### Results on work function and surface energy for films with (10-10) faces

This report covers 10 films with (10-10) faces. Their work function and surface energy were obtained from PBE calculations carried out in VASP 6.6.1 and are given in the following table.

| crystal | crystal structure | film | work function (eV) | surface energy (J/m²) |
|---|---|---|---|---|
| MnCdTe2(10-10) | P-3m1 | 7.3 Å | 4.79 | 0.23 |
| AuSn(10-10) | NiAs type | 3.8 Å | 4.30 | 0.43 |
| Na2LiSn(10-10) | P6_3/mmc | 13.0 Å | 2.95 | 0.48 |
| ZnPtSn2(10-10) | P-3m1 | 3.8 Å | 4.24 | 0.60 |
| TiAl3Ni2(10-10) | P-3m1 | 4.8 Å | 4.41 | 1.43 |
| CoPd(10-10) | R-3m | 6.2 Å | 4.80 | 1.61 |
| HfGaRh(10-10) | P-62m | 18.8 Å | 4.18 | 1.94 |
| ZrN(10-10) | NiAs type | 8.3 Å | 3.42 | 2.02 |
| ZrHf5N6(10-10) | P-62m | 4.7 Å | 3.81 | 2.52 |
| Os(10-10) | hcp | 11.9 Å | 5.10 | 3.40 |

The data do not show any evident connection between the work function and the surface energy. For MnCdTe2(10-10) and CoPd(10-10), the work functions agree closely, at 4.79 eV and 4.80 eV, whereas the surface energies, 0.23 J/m² and 1.61 J/m², are clearly distinct. The 3 crystals that contain tin have a mean surface energy of 0.50 J/m², compared with 1.88 J/m² for the others. The surface energy ranges from 0.23 J/m² for MnCdTe2(10-10) to 3.40 J/m² for Os(10-10).